**Shear modulus and Poisson's ratio of crystals of space group Amm2**

This table contains calculated values of the shear modulus and Poisson's ratio for 14 crystals of space group Amm2. The calculations were made with PBEsol in the unnamed plane-wave code.

| crystal | shear modulus (GPa) | Poisson's ratio |
|---|---|---|
| TaNbVN3 | 240.95 | 0.216 |
| Ta5Nb3N8 | 223.84 | 0.240 |
| Ta2VCN2 | 174.20 | 0.264 |
| ZrNb3CN3 | 173.34 | 0.255 |
| Ta2Si3Ge | 143.94 | 0.191 |
| HfTi3N2 | 118.51 | 0.266 |
| Ti2Al5Ag | 62.79 | 0.267 |
| Al4AsP3 | 44.13 | 0.274 |
| TiNbGe2 | 43.82 | 0.366 |
| Al4As3P | 41.07 | 0.270 |
| GaIn3P4 | 35.66 | 0.282 |
| AlGa2InSb4 | 26.65 | 0.270 |
| GaIn3BiAs3 | 20.80 | 0.315 |
| Ag5S4NCl2 | 13.94 | 0.398 |

The Poisson's ratio ranges from 0.191 for Ta2Si3Ge to 0.398 for Ag5S4NCl2. A tendency is seen for the shear modulus to be lower in crystals whose Poisson's ratio is higher. This does not hold for TiNbGe2 and AlGa2InSb4. The Poisson's ratio of TiNbGe2 is higher, 0.366 against 0.270, while its shear modulus is higher, 43.82 GPa against 26.65 GPa. A similar Poisson's ratio does not imply a similar shear modulus: HfTi3N2 and AlGa2InSb4 have 0.266 and 0.270 but 118.51 GPa and 26.65 GPa. For the 4 crystals that contain tantalum, the Poisson's ratio averages 0.228. The remaining crystals average 0.296.